Crystals of space group P2_1/m: net spin moment per atom and volume per atom

Here we give the net spin moment per atom and volume per atom of 6 crystals of space group P2_1/m. The values come from PBE+U calculations in VASP. Unlike the other columns, the mean atomic mass follows directly from the formula.

| crystal | mean atomic mass (u) | net moment per atom (μB) | volume per atom (Å³) |
|---|---|---|---|
| LaGdP10 | 50 | 0.58 | 21.62 |
| EuNbF7 | 42 | 0.78 | 13.94 |
| MnWP2O8 | 36 | 0.25 | 12.94 |
| K3GdP2O8 | 33 | 0.50 | 14.72 |
| Ca2CrAs2O9 | 30 | 0.14 | 13.30 |
| Na2Cr2B2O7 | 22 | 0.46 | 11.48 |

The net spin moment per atom ranges from 0.14 μB for Ca2CrAs2O9 to 0.78 μB for EuNbF7. The net spin moment per atom and the mean atomic mass tend to rise together. A larger net spin moment per atom usually comes with a higher mean atomic mass. LaGdP10 and EuNbF7 are a counterexample. With 0.78 μB against 0.58 μB, EuNbF7 has the larger net spin moment per atom. But its mean atomic mass is lower: 42 u, against 50 u for LaGdP10.

These calculations do not show whether all of these crystals can be made. Some of them exist only on paper.